# Calculated mean nearest-neighbour distance and effective electron mass of crystals of space group P-3m1

Below are the calculated mean nearest-neighbour distance and effective electron mass of 11 crystals of space group P-3m1. All values come from PBE+D3(BJ) calculations in CP2K 2026.2.

| crystal | mean nearest-neighbour distance (Å) | electron mass (mₑ) |
|---|---|---|
| Sb2O3 | 2.31 | 0.220 |
| Ca2PF | 2.78 | 0.225 |
| RbAgI2 | 3.23 | 0.236 |
| Bi2O3 | 2.42 | 0.247 |
| As2O3 | 2.17 | 0.290 |
| RbAgBr2 | 3.05 | 0.292 |
| RbAgCl2 | 2.93 | 0.363 |
| Ca2NF | 2.45 | 0.373 |
| Ca6SeSO4 | 2.53 | 0.462 |
| CaH2O2 | 1.26 | 0.479 |
| La2O3 | 2.44 | 0.955 |

For these crystals, the mean nearest-neighbour distance and the effective electron mass appear unrelated. Although the mean nearest-neighbour distance of Bi2O3 (2.42 Å) is close to that of La2O3 (2.44 Å), their effective electron mass differs clearly: 0.247 mₑ against 0.955 mₑ.